**Calculated electron affinity, ionisation energy and band gap of films that contain silicon**

This table holds 6 films that contain silicon. Its columns give the electron affinity, ionisation energy and band gap. All values came from HSE06 calculations in Quantum ESPRESSO 7.5. The geometries came from an earlier relaxation with PBE.

```json
[
  {"crystal": "SiC(10-10)", "crystal structure": "P6_3mc", "film": "10.7 Å, H-capped", "electron affinity (eV)": 1.989, "ionisation energy (eV)": 5.59, "band gap (eV)": 3.604},
  {"crystal": "Si3H(111)", "crystal structure": "–", "film": "10 Å, H-capped, H at the surface", "electron affinity (eV)": 3.425, "ionisation energy (eV)": 5.22, "band gap (eV)": 1.793},
  {"crystal": "TiSi3C4(11-20)", "crystal structure": "P3m1", "film": "7.8 Å", "electron affinity (eV)": 3.602, "ionisation energy (eV)": 5.13, "band gap (eV)": 1.530},
  {"crystal": "Si3Br(111)", "crystal structure": "–", "film": "10 Å, H-capped, Br at the surface", "electron affinity (eV)": 4.330, "ionisation energy (eV)": 5.91, "band gap (eV)": 1.575},
  {"crystal": "Si3Cl(111)", "crystal structure": "–", "film": "10 Å, H-capped, Cl at the surface", "electron affinity (eV)": 4.685, "ionisation energy (eV)": 6.31, "band gap (eV)": 1.629},
  {"crystal": "Si3F(111)", "crystal structure": "–", "film": "10 Å, H-capped, F at the surface", "electron affinity (eV)": 5.711, "ionisation energy (eV)": 7.30, "band gap (eV)": 1.590}
]
```

Ionisation energy and electron affinity tended to rise together. A higher ionisation energy usually came with a larger electron affinity. An exception appeared with SiC(10-10). Its ionisation energy of 5.59 eV exceeded the 5.13 eV of TiSi3C4(11-20). Its electron affinity of 1.989 eV was nonetheless smaller than that of TiSi3C4(11-20), which was 3.602 eV. The electron affinity was largest for Si3F(111) (5.711 eV) and smallest for SiC(10-10) (1.989 eV).